## Crystals of four elements: calculated Poisson's ratio, effective electron mass and density

In the table, calculated values of the Poisson's ratio, effective electron mass and density are given for 7 crystals of four elements. The calculations were performed with the unnamed code at the PBEsol level.

| crystal | Poisson's ratio | electron mass (mₑ) | density (g/cm³) |
|---|---|---|---|
| Mg2Cd2HgTe5 (R3m) | 0.351 | 0.1 | 5.4 |
| MgSiSbAs (I2_12_12_1) | 0.313 | 0.1 | 3.9 |
| LiGa2AgSe4 (I-4) | 0.332 | 0.1 | 5.0 |
| LiAl3As2Se2 (P-4m2) | 0.292 | 0.4 | 3.6 |
| Sr2HfGeO6 (Fm-3m) | 0.252 | 0.4 | 7.1 |
| BaSrHf2O6 (P4/mmm) | 0.248 | 0.5 | 8.0 |
| NaLi3Cu4O4 (Imm2) | 0.303 | 0.6 | 4.1 |

A higher Poisson's ratio is, in most cases, accompanied by a smaller effective electron mass. Not every pair fits. For NaLi3Cu4O4 the Poisson's ratio is 0.303 and the effective electron mass is 0.6 mₑ. For Sr2HfGeO6 they are 0.252 and 0.4 mₑ. The effective electron mass of NaLi3Cu4O4 is larger, although its Poisson's ratio is higher. The Poisson's ratio ranges from 0.248 for BaSrHf2O6 to 0.351 for Mg2Cd2HgTe5.